# Calculated mean nearest-neighbour distance and surface energy of films with (10-10) faces

For 10 films with (10-10) faces, the table gives the mean nearest-neighbour distance and surface energy obtained from PET-MAD-S 1.6 calculations in UPET.

| crystal | crystal structure | film | mean nearest-neighbour distance (Å) | surface energy (J/m²) |
|---|---|---|---|---|
| BN(10-10) | wurtzite | 6.6 Å | 1.4177 | −0.5 |
| CsCdBr3(10-10) | P6_3/mmc | 19.8 Å | 2.9798 | 0.1 |
| HgS(10-10) | wurtzite | 3.7 Å | 2.4674 | 0.2 |
| Mg(10-10) | hcp | 11.0 Å | 3.1265 | 0.7 |
| SrCa2F6(10-10) | P-3m1 | 10.2 Å | 2.2780 | 0.8 |
| ZrSiC2(10-10) | P6_3mc | 14.2 Å | 1.9392 | 1.0 |
| ZrTi(10-10) | P-3m1 | 7.9 Å | 2.8943 | 1.9 |
| WSiC2(10-10) | P6_3mc | 8.1 Å | 1.8760 | 1.9 |
| Ti2CN(10-10) | P-3m1 | 10.4 Å | 2.0947 | 2.7 |
| TaN(10-10) | P-62m | 7.5 Å | 2.0899 | 2.9 |

Among these crystals, Mg(10-10) has the largest mean nearest-neighbour distance, at 3.1265 Å, while BN(10-10) has the smallest, at 1.4177 Å. Between the surface energy and the mean nearest-neighbour distance, no clear relation can be seen in these results.